Calculated bulk modulus, maximum zone-centre phonon frequency without LO shift and shear modulus for crystals of space group Pmm2

Here we compare 13 crystals of space group Pmm2. We calculate their bulk modulus, maximum zone-centre phonon frequency without LO shift and shear modulus with GFN1-xTB, using tblite.

| crystal | bulk modulus (GPa) | max. phonon at Γ, no LO shift (cm⁻¹) | shear modulus (GPa) |
|---|---|---|---|
| Al3Ga3As2P4 | 63 | 402 | 33.9 |
| NbW2MoS8 | 56 | 428 | 27.3 |
| Ga3InSbN3 | 94 | 496 | 38.6 |
| TaW3S8 | 63 | 446 | 32.9 |
| Si3GeSnC3 | 158 | 767 | 84.8 |
| VW2MoS8 | 53 | 435 | 26.1 |
| Al8AsP7 | 69 | 419 | 36.0 |
| VW3S8 | 56 | 451 | 29.2 |
| TaWMo2Se8 | 51 | 298 | 28.4 |
| TiW2MoS8 | 56 | 430 | 26.2 |
| Ga4SbAs3 | 56 | 225 | 26.9 |
| HfTi3C2N2 | 220 | 575 | 120.3 |
| Al2InAuP4 | 74 | 410 | 17.1 |

- Crystals with a higher bulk modulus mostly have a higher shear modulus as well.
- Al2InAuP4 and VW3S8 break the tendency. The bulk modulus is higher for Al2InAuP4 (74 GPa, against 56 GPa), while the shear modulus is lower for Al2InAuP4 (17.1 GPa, against 29.2 GPa).
- Of all entries, HfTi3C2N2 shows the highest shear modulus (120.3 GPa), while Al2InAuP4 shows the lowest shear modulus (17.1 GPa).